**Tantalum vacancies: defect formation energy and outward shift of the neighbours**

Calculations with PET-OMAD-S, performed in UPET, yield the defect formation energy and outward shift of the neighbours of the 8 tantalum vacancies listed below.

```
crystal    crystal structure                                                     defect  defect formation energy (eV)  mean outward shift of neighbours (Å)
TaN                  WC type                               Ta vacancy, cell of 35 atoms                        -0.312                                   0.1
TiTaC                   Imma                               Ta vacancy, cell of 23 atoms                         4.526                                   0.0
TaNbC2                P4/mmm                               Ta vacancy, cell of 31 atoms                         4.533                                   0.0
TiTaCN                   R3m                               Ta vacancy, cell of 27 atoms                         3.526                                   0.0
TaSe2                      –                        Ta vacancy, sheet, cell of 35 atoms                         0.788                                  -0.1
TiTa2WSi4               Pmm2  Ta vacancy (next to 6 Si, 2 Ta and 4 W), cell of 31 atoms                         2.107                                  -0.1
HfTaC2                  R-3m                               Ta vacancy, cell of 31 atoms                         6.144                                   0.0
TaNb4N5                P-6m2                               Ta vacancy, cell of 39 atoms                         3.015                                   0.1
```

The highest defect formation energy in the table belongs to the Ta vacancy in HfTaC2, with 6.144 eV, and the lowest to the Ta vacancy in TaN, with -0.312 eV. For the crystals in the table, the defect formation energy does not follow the outward shift of the neighbours in any evident way. The 4 crystals that contain carbon have a mean defect formation energy of 4.682 eV. For the remaining crystals the mean is 1.400 eV. The defects are neutral, and their energies refer to atoms exchanged with the pure elements.